The table gives calculated values of the band gaps for 6 crystals of 5 elements. The calculations were done in Quantum ESPRESSO with WC. The crystal structures used here had been relaxed beforehand with a different method, r2SCAN. Unlike the other columns, the mean atomic mass was not calculated in the runs but simply worked out from the formula.

<table>
<tr><th>crystal</th><th>structure</th><th>mean atomic mass (u)</th><th>band gap (eV)</th></tr>
<tr><td>LaYSc3BiO9</td><td>Cm</td><td>47.7</td><td>3.160</td></tr>
<tr><td>Ti2Al2NiCu2Pt</td><td>P-4m2</td><td>66.3</td><td>0.000</td></tr>
<tr><td>Ti2Al2Cu2PdPt</td><td>P-4m2</td><td>72.3</td><td>0.000</td></tr>
<tr><td>Ti2Al2Cu2PtIr</td><td>P-4m2</td><td>83.0</td><td>0.000</td></tr>
<tr><td>Cd2SiGeAs3P</td><td>P1</td><td>72.7</td><td>0.329</td></tr>
<tr><td>KBe2BO3F2</td><td>R32</td><td>17.1</td><td>6.369</td></tr>
</table>

- The mean atomic mass and the band gap tend to move in opposite directions, so a higher mean atomic mass usually comes with a smaller band gap.
- Cd2SiGeAs3P and Ti2Al2NiCu2Pt go against this tendency. Cd2SiGeAs3P has the higher mean atomic mass of the two (72.7 u against 66.3 u), but its band gap (0.329 eV) is larger than that of Ti2Al2NiCu2Pt (0.000 eV).
- The 3 crystals that contain copper have a mean band gap of 0.000 eV, while the others have a mean band gap of 3.286 eV.

These results do not show whether each crystal can be produced in practice, and some of the structures exist only on paper.